Formation energy, maximum atomic spin moment and volume per atom of crystals of space group Cmc2_1

Listed here are 17 crystals of space group Cmc2_1 together with their formation energy, maximum atomic spin moment and volume per atom, each obtained from a PBE+U calculation in VASP 6.6.1.

| crystal | formation energy (eV/atom) | max. spin moment of an atom (μB) | volume per atom (Å³) |
|---|---|---|---|
| BaV2Bi2O9 | -2.29 | 0.0 | 16.08 |
| Sr2NbVO7 | -3.06 | 0.0 | 13.76 |
| Na6NiO4 | -1.40 | 1.8 | 13.60 |
| Sc2V3BiO9 | -2.76 | 1.9 | 12.42 |
| BaTa2V2O9 | -3.01 | 1.9 | 14.13 |
| SrLuNi4O7 | -1.90 | 2.0 | 13.14 |
| V3Zn2CoO8 | -2.10 | 2.7 | 11.09 |
| VCo2O5 | -1.68 | 2.9 | 11.55 |
| Cr2GeO5 | -2.09 | 3.0 | 12.58 |
| Y3CoO6 | -3.33 | 3.0 | 13.48 |
| Li2MnOF4 | -2.69 | 3.0 | 11.31 |
| Ca3Mn2O7 | -2.66 | 3.1 | 11.58 |
| NaLiFeO2 | -1.63 | 3.7 | 12.58 |
| Fe2BiAsO6 | -1.67 | 3.7 | 13.93 |
| CaNb2Fe2O9 | -2.62 | 4.2 | 13.15 |
| Li2V3FeO8 | -2.35 | 4.3 | 10.39 |
| Gd3FeO6 | -3.33 | 6.8 | 14.31 |

Although their volumes per atom are close (11.55 Å³ for VCo2O5, 11.58 Å³ for Ca3Mn2O7), the formation energies of VCo2O5 and Ca3Mn2O7 differ clearly: -1.68 eV/atom against -2.66 eV/atom. For the crystals listed, the volume per atom and the formation energy appear to be unrelated in any clear way.